Computed density of states near the Fermi level, outward shift of the neighbours and defect formation energy for point defects in crystals that contain hafnium

The following table gives the density of states near the Fermi level, outward shift of the neighbours and defect formation energy for 10 point defects in crystals that contain hafnium. Every entry is the result of an r2SCAN calculation performed with the unnamed code.

| crystal | crystal structure | defect | DOS within 0.4 eV of the Fermi level (states/eV per atom) | mean outward shift of neighbours (Å) | defect formation energy (eV) |
|---|---|---|---|---|---|
| HfTi2NbN4 | C2/m | Ti-on-Nb antisite, cell of 32 atoms | 0.40 | −0.064 | −1.459 |
| ZrHf3 | Pmm2 | Hf vacancy (site 3 of 3), cell of 31 atoms | 0.84 | −0.018 | 2.468 |
| HfNi2Si2 | I4/mmm | Hf vacancy, cell of 24 atoms | 0.57 | 0.000 | 3.947 |
| CaHfNi2C2 | P-4m2 | Ca vacancy, cell of 23 atoms | 0.49 | 0.005 | 4.062 |
| HfNbAlC | P-3m1 | Hf-on-Nb antisite, cell of 32 atoms | 0.33 | 0.015 | −0.430 |
| YZrHf2 | Pmm2 | Hf vacancy (next to 6 Hf, 2 Y and 4 Zr), cell of 31 atoms | 1.02 | 0.020 | 2.864 |
| Hf3NbC4 | R-3m | Hf vacancy (site 2 of 2), cell of 31 atoms | 0.27 | 0.094 | 9.211 |
| Hf3N2 | R-3m | Hf vacancy (6-fold site), cell of 34 atoms | 0.39 | 0.126 | 0.551 |
| HfPdBi | I4mm | Bi-on-Pd antisite, cell of 27 atoms | 0.52 | 0.136 | 2.146 |
| HfMoN2 | P-6m2 | Mo vacancy, cell of 31 atoms | 0.45 | 0.184 | −0.345 |

The outward shift of the neighbours ranges from −0.064 Å for the Ti-on-Nb antisite in HfTi2NbN4 to 0.184 Å for the Mo vacancy in HfMoN2. I have looked for a pattern linking outward shift of the neighbours and density of states near the Fermi level in these data and found none that is clear. All defect energies refer to neutral defects, with atoms exchanged with the pure elements.